**Estimated Vickers hardness and lattice parameter a of crystals of space group I-4m2, calculated values**

Listed in this table are 13 crystals of space group I-4m2, together with their estimated Vickers hardness and lattice parameter a. All values were calculated with PBE using GPAW 26.7.0.

| crystal | estimated Vickers hardness (GPa) | a (Å) |
|---|---|---|
| AlIn2SbAs2 | 3.90 | 4.3631 |
| Al3AsP2 | 6.69 | 3.9511 |
| Al2InSbAs2 | 4.68 | 4.2707 |
| Si5Sn | 7.64 | 3.9995 |
| AlIn2P3 | 5.43 | 4.0969 |
| In3Sb2P | 3.37 | 4.5199 |
| AlIn2As3 | 4.47 | 4.2576 |
| Ga2InSb3 | 3.73 | 4.4874 |
| AlGa2Sb3 | 4.43 | 4.4022 |
| Al3SbAs2 | 5.33 | 4.1737 |
| AlIn2Sb3 | 3.31 | 4.5800 |
| Al2GaAsP2 | 6.78 | 3.9592 |
| In3AsP2 | 4.46 | 4.2604 |

The highest estimated Vickers hardness in the table belongs to Si5Sn (7.64 GPa). The lowest is that of AlIn2Sb3 (3.31 GPa). A tendency is apparent: the estimated Vickers hardness is mostly lower in those crystals where the lattice parameter a is larger. Compare Si5Sn and Al3AsP2: the lattice parameter a is larger for Si5Sn (3.9995 Å against 3.9511 Å), whereas the estimated Vickers hardness of Si5Sn is higher (7.64 GPa against 6.69 GPa). This does not follow the tendency. The mean estimated Vickers hardness is 4.17 GPa for the 8 crystals that contain indium, as against 6.17 GPa for the rest of the table. These calculations leave open whether every crystal listed can be synthesised. Several of them exist only on paper.